# Crystals that contain iron: net spin moments per atom

None of the numbers in this table were measured. They are the net spin moments per atom of 11 crystals that contain iron, computed with PBE in SIESTA 5.4.2. The atomic positions and cell shapes come from an earlier relaxation with PBEsol, a different method from the one used for the values themselves. One column is different in kind: the mean atomic mass is simply worked out from the formula of each crystal.

| crystal | net moment per atom (μB) | mean atomic mass (u) |
|---|---|---|
| FeCo2Si (Heusler) | 1.4 | 50.45 |
| GaFeO3 (R3c) | 1.0 | 34.71 |
| FeNi4Pt3 (I4/mmm) | 0.8 | 109.48 |
| TiFeO3 (Pnma) | 0.8 | 30.34 |
| KNaMn2Fe2As4 (Cmm2) | 0.6 | 58.33 |
| FePdPb4 (I422) | 0.4 | 165.18 |
| Fe3NiB4 (Pm) | 0.3 | 33.68 |
| Fe3S4 (Fd-3m) | 0.3 | 42.25 |
| Ti4FeCuIr2 (R-3m) | 0.1 | 86.91 |
| FeBi (Cmcm) | 0.0 | 132.41 |
| FeP (Pnma) | 0.0 | 43.41 |

The mean atomic mass does not appear to follow the net spin moment per atom in any clear way for this set of crystals.